The table below lists the maximum atomic spin moment, change in volume per atom and distance to the site's neighbours of 11 point defects in crystals that contain cerium, calculated with PBEsol in VASP.

| crystal | crystal structure | defect | max. spin moment of an atom (μB) | change in volume (%) | mean distance to neighbours (Å) |
|---|---|---|---|---|---|
| CeCu2Ge2 | I4/mmm | 10% Bi | 0.596 | 3.471 | 2.68 |
| CeAl2 | cubic Laves | 6.25% Pb | 0.618 | 2.406 | 2.91 |
| LaCeH4 | R-3m | 14.3% Sr | 0.749 | 1.359 | 2.48 |
| CeO2 | fluorite | F-doped, cell of 24 atoms | 0.135 | 1.247 | 2.41 |
| CeCoSn | P4/nmm | 12.5% Bi | 0.987 | 0.911 | 2.74 |
| CeRuPO | P4/nmm | 25% N | 0.298 | 0.202 | 2.28 |
| CeZr3O8 | Amm2 | Sc-doped, cell of 24 atoms | 0.181 | −0.269 | 2.25 |
| CeLuMgGe2 | Cmmm | 25% Si | 0.423 | −0.862 | 2.90 |
| CeZrNi4 | F-43m | V-doped, cell of 24 atoms | 2.221 | −0.970 | 2.89 |
| CeP | rock salt | O-doped, cell of 32 atoms | 0.439 | −2.270 | 2.70 |
| CeAs | rock salt | 25% Zr | 0.400 | −6.220 | 2.88 |

CeAs with 25% Zr and CeCu2Ge2 with 10% Bi mark the lower and upper limits of the change in volume per atom, with −6.220 % and 3.471 % respectively. Across the table, the change in volume per atom does not follow the distance to the site's neighbours in any obvious way. With almost equal distance to the site's neighbours, 2.90 Å for CeLuMgGe2 with 25% Si and 2.88 Å for CeAs with 25% Zr, the two crystals still differ clearly in change in volume per atom: −0.862 % and −6.220 %.